**Electron affinity and band gap for a set of films with (11-20) faces**

The table lists electron affinity and band gap for 10 films with (11-20) faces. All values were calculated with LDA in CP2K. A separate HSE06 relaxation preceded these calculations.

```
crystal,crystal structure,film,electron affinity (eV),band gap (eV)
Y2ZnNiO6(11-20),R-3,8.1 Å,6.2,0.338
MgTe(11-20),NiAs type,6.3 Å,5.2,0.544
Ga4InP5(11-20),R3m,5.9 Å,5.1,0.464
SnPb3O6(11-20),R-3,11.9 Å,4.6,0.885
Mg2ZnCdO4(11-20),P3m1,8.3 Å,4.4,1.364
Al2Ga3SbP4(11-20),R3m,7.9 Å,4.3,0.950
Zn3HgS4(11-20),P3m1,7.7 Å,4.3,1.812
InBiO3(11-20),R3c,8.8 Å,4.1,2.325
Zn2Cd3Te3S2(11-20),R3m,6.4 Å,4.0,1.595
ZrZnN2(11-20),P3m1,8.2 Å,2.6,2.108
```

- Of all entries, InBiO3(11-20) has the largest band gap (2.325 eV) and Y2ZnNiO6(11-20) the smallest (0.338 eV).
- Where the electron affinity is larger, the band gap is usually smaller.
- Against this trend, the band gap of MgTe(11-20) (0.544 eV) is larger than that of Ga4InP5(11-20) (0.464 eV), even though the electron affinity of MgTe(11-20) (5.2 eV) is larger than that of Ga4InP5(11-20) (5.1 eV).